### Films that contain cobalt and their mean nearest-neighbour distance, work function and surface energy

This table covers 16 films that contain cobalt. It gives their mean nearest-neighbour distance, work function and surface energy, calculated with PBE. The program was the unnamed code.

```
crystal          crystal structure    film  mean nearest-neighbour distance (Å)  work function (eV)  surface energy (J/m²)
CoP2(001)                   P2_1/c  10.2 Å                                2.174               5.096                    1.2
CoNiSi2(110)                  Pmm2   6.6 Å                                2.312               4.821                    1.2
Co3Ge2(11-20)                P-6m2   3.9 Å                                2.415               4.723                    1.3
CoCuAuPt(110)                 Pmm2   6.7 Å                                2.603               5.057                    1.3
CoIrSi2(001)                  P2_1   4.6 Å                                2.330               4.698                    1.5
CoPd(100)                     C2/m   4.4 Å                                2.476               4.942                    1.5
TiCo2Hg(110)               Heusler   6.4 Å                                2.469               4.538                    1.6
CoCu(100)                     C2/m  12.3 Å                                2.435               4.825                    1.7
TiAl2CoPt2(010)               Amm2   5.8 Å                                2.495               4.505                    1.8
AlCo(001)                    P2_13  11.5 Å                                2.384               4.509                    2.1
Al2CoRu(110)               Heusler  10.4 Å                                2.515               4.717                    2.3
Mn2CoSi(110)                 F-43m   4.0 Å                                2.410               4.255                    2.3
CoRh(11-20)                WC type   8.0 Å                                2.485               4.416                    2.3
CrCoSi2(100)                  P2_1   9.1 Å                                2.285               4.724                    2.4
Nb3Co8(100)                   C2/m   4.0 Å                                2.407               4.248                    2.5
Fe2Co5(100)                   C2/m  11.8 Å                                2.435               4.258                    2.7
```

As a rule, the surface energy is lower where the work function is larger. The rule is not strict. An exception: CrCoSi2(100) has a larger work function than TiAl2CoPt2(010) (4.724 eV against 4.505 eV). Its surface energy is higher all the same (2.4 J/m² against 1.8 J/m²). Same work function, nearly: 4.723 eV for Co3Ge2(11-20), 4.717 eV for Al2CoRu(110). The surface energy, however, is 1.3 J/m² and 2.3 J/m².